### Crystals of space group R-3m: mean nearest-neighbour distance and maximum atomic spin moment

For 11 crystals of space group R-3m, the table gives the mean nearest-neighbour distance and maximum atomic spin moment obtained from PBEsol calculations in VASP 6.6.1. Mean atomic masses in the table follow directly from the formulas and are not results of the calculations.

```
crystal     mean nearest-neighbour distance (Å)  mean atomic mass (u)  max. spin moment of an atom (μB)
Al2Fe4Co                                   2.39                  48.0                             2.051
Mn2GaCdNi4                                 2.45                  65.8                             3.374
MnCdSe2                                    2.71                  81.3                             4.182
SrMn4O8                                    1.96                  33.5                             2.389
FeNi2Au                                    2.49                  92.6                             2.709
LiHoSe2                                    2.79                  82.5                             3.693
Al2CoCu3                                   2.36                  50.6                             0.793
Fe3Co2O5                                   2.10                  36.5                             3.630
NiCu3                                      2.48                  62.3                             0.148
Mn3Ni3Ge2                                  2.42                  60.8                             1.960
Zr3CrN4                                    2.20                  47.7                             2.009
```

The mean atomic mass and the mean nearest-neighbour distance tend to rise together: crystals with a higher mean atomic mass mostly show a larger mean nearest-neighbour distance. With a mean atomic mass of 65.8 u, Mn2GaCdNi4 exceeds NiCu3 (62.3 u) in this respect, yet the mean nearest-neighbour distance of Mn2GaCdNi4, 2.45 Å, is smaller than that of NiCu3, 2.48 Å. The mean nearest-neighbour distance ranges from 1.96 Å for SrMn4O8 to 2.79 Å for LiHoSe2.